Density and band gap of crystals that contain tin

The values of density and band gap shown here for 17 crystals that contain tin were obtained from calculations with HSE06+D3, run in VASP. The mean atomic mass in the table comes from the formula of each crystal rather than from the calculations.

| crystal | density (g/cm³) | band gap (eV) | mean atomic mass (u) |
|---|---|---|---|
| SnH9C3Cl (P2_1/m) | 1.95 | 6.050 | 14.23 |
| SnH9C3Br (P2_1/m) | 2.26 | 5.692 | 17.41 |
| SnH9C3I (P2_1/m) | 2.43 | 5.111 | 20.77 |
| FeSn2C6N6 (P-3) | 3.00 | 4.902 | 29.96 |
| SnH22C16Br6N2F2 (P-1) | 2.36 | 3.351 | 17.93 |
| SnS2 (P2_1/c) | 3.45 | 3.054 | 60.94 |
| Ga2SnI6 (R3) | 4.39 | 2.674 | 113.28 |
| SnI3 (R-3) | 3.95 | 2.632 | 124.85 |
| SnS2 (CdI2 type) | 4.33 | 2.479 | 60.94 |
| PtSn3S8 (P-3m1) | 5.05 | 2.396 | 67.31 |
| Pt3SnS8 (P-3m1) | 6.67 | 1.733 | 80.04 |
| Sn4TeS7 (P3m1) | 4.60 | 1.536 | 68.91 |
| Hf2Sn2SeS7 (P3m1) | 5.29 | 1.518 | 74.82 |
| Zr2Sn2SeS7 (P3m1) | 4.22 | 1.476 | 60.27 |
| SnSe2 (CdI2 type) | 5.74 | 1.451 | 92.22 |
| SnSe2 (P6_3mc) | 5.70 | 1.258 | 92.22 |
| ZrSn3Se8 (P2/m) | 5.61 | 0.808 | 89.93 |

In most pairs of crystals, the one with the higher density has the smaller band gap. The comparison of PtSn3S8 with Zr2Sn2SeS7 runs against the tendency: the density of PtSn3S8 is higher (5.05 g/cm³ against 4.22 g/cm³), whereas its band gap is larger (2.396 eV against 1.476 eV). The mean density is 2.25 g/cm³ for the 4 crystals that contain hydrogen and 4.77 g/cm³ for all other entries.